For 11 films that contain phosphorus, we calculated minimum direct gap, ionisation energy and electron affinity with PBE as implemented in GPAW 26.7.0, and the results are collected below.

| crystal | crystal structure | film | minimum direct gap (eV) | ionisation energy (eV) | electron affinity (eV) |
|---|---|---|---|---|---|
| Al2InP3(11-20) | P3m1 | 6.0 Å | 0.7 | 5.52 | 4.890 |
| Al3Sb2P(100) | I-4m2 | 10.6 Å | 0.9 | 4.82 | 4.403 |
| Al2SbP(11-20) | R3m | 12.4 Å | 1.1 | 4.88 | 4.241 |
| Al3As2P(010) | Imm2 | 12.0 Å | 1.6 | 5.28 | 4.177 |
| InP(10-10) | wurtzite | 7.3 Å | 1.2 | 5.22 | 4.050 |
| Na3PSe4(100) | P-42_1c | 11.1 Å | 1.5 | 5.42 | 3.923 |
| LiP5(100) | Pna2_1 | 5.3 Å | 0.7 | 4.56 | 3.903 |
| GaInP2(11-20) | R3m | 8.1 Å | 1.6 | 5.26 | 3.811 |
| Ga4SbAsP2(100) | – | 8 Å, Sb at the surface | 1.8 | 5.05 | 3.594 |
| In5As2P3(100) | Imm2 | 4.3 Å | 1.7 | 5.27 | 3.560 |
| Li3PS4(100) | I-42m | 5.6 Å | 2.7 | 5.72 | 3.037 |

Averaged over the 4 crystals that contain aluminium, the minimum direct gap is 1.1 eV, compared with 1.6 eV for the rest. On the whole, a crystal with a larger minimum direct gap usually has a smaller electron affinity. The tendency does not hold for Al3As2P(010) compared with LiP5(100). Although the minimum direct gap of Al3As2P(010) is larger, at 1.6 eV against 0.7 eV, its electron affinity of 4.177 eV is larger than the 3.903 eV of LiP5(100).